Computed band gaps across crystals of space group P3m1 that contain sulfur

For 7 crystals of space group P3m1 that contain sulfur, the band gaps were calculated with PW91, using Quantum ESPRESSO 7.5, and the results are collected in the table. The geometries come from a prior relaxation with PBEsol, a method other than the one used for the properties. The mean atomic mass in the table is not a calculated result but follows directly from the formula.

```
crystal,mean atomic mass (u),band gap (eV)
MgZn2S3,41.9,2.4
MgZn3S4,43.6,2.3
Zn8SeS7,51.7,1.6
Zn3CdS4,54.6,1.6
Zn3HgS4,65.6,0.9
Zn3PbS4,66.4,0.7
Hg8SeS7,119.3,0.0
```

As a rule, where the band gap is larger, the mean atomic mass is lower. In the band gap column, the top value is found for MgZn2S3 and the bottom value for Hg8SeS7, 2.4 eV and 0.0 eV respectively.